15 gallium vacancies listed. Their outward shift of the neighbours and defect formation energy were calculated with PBEsol, run in VASP 6.6.1.

```
crystal	crystal structure	defect	mean outward shift of neighbours (Å)	defect formation energy (eV)
NbGaO4	Pmc2_1	Ga vacancy, cell of 23 atoms	-0.44	5.54
AlGa7Au4	Amm2	Ga vacancy (site 2 of 5), cell of 23 atoms	0.01	1.22
Al3GaSbAs3	R3m	Ga vacancy, cell of 31 atoms	-0.30	2.95
Ga2B3N5	Cm	Ga vacancy (site 2 of 2), cell of 29 atoms	0.01	4.94
AlGaInN3	P3m1	Ga vacancy (site 1 of 2), cell of 35 atoms	0.29	7.36
ScGaO3	R32	Ga vacancy, cell of 39 atoms	0.23	9.26
Al2Ga2InN5	R3m	Ga vacancy (site 2 of 2), cell of 29 atoms	0.23	7.21
GaInAs2	P-4m2	Ga vacancy, cell of 31 atoms	-0.29	3.22
Al2Ga2GeO8	Cm	Ga vacancy (4-fold site), cell of 25 atoms	0.05	9.50
Ga4As3P	Cm	Ga vacancy (site 2 of 4), cell of 31 atoms	-0.22	3.11
AlGaO3	R3c	Ga vacancy, cell of 39 atoms	0.15	9.09
GaInAg2Se4	C2	Ga vacancy, +2.4% biaxial strain in the (110) plane, cell of 31 atoms	-0.09	3.44
Ga2SbAs	P-4m2	Ga vacancy, cell of 31 atoms	-0.34	2.17
AlGaIn2O4	P-3m1	Ga vacancy, cell of 31 atoms	0.14	8.05
GaInN2	R3m	Ga vacancy, cell of 27 atoms	0.33	7.10
```

Trend: higher defect formation energy, larger outward shift of the neighbours. It holds for most rows, not all. Compare the Ga vacancy in NbGaO4 and the Ga vacancy in AlGa7Au4. The Ga vacancy in NbGaO4 has the higher defect formation energy, 5.54 eV against 1.22 eV. But its outward shift of the neighbours is smaller, −0.44 Å against 0.01 Å. The outward shift of the neighbours of the Ga vacancy in GaInN2 is the largest here, 0.33 Å. That of the Ga vacancy in NbGaO4 is the smallest, −0.44 Å. Mean outward shift of the neighbours for the 4 crystals that contain arsenic: −0.29 Å. For the rest: 0.08 Å. The defect energies use the pure elements as the source and sink of atoms. All defects are neutral.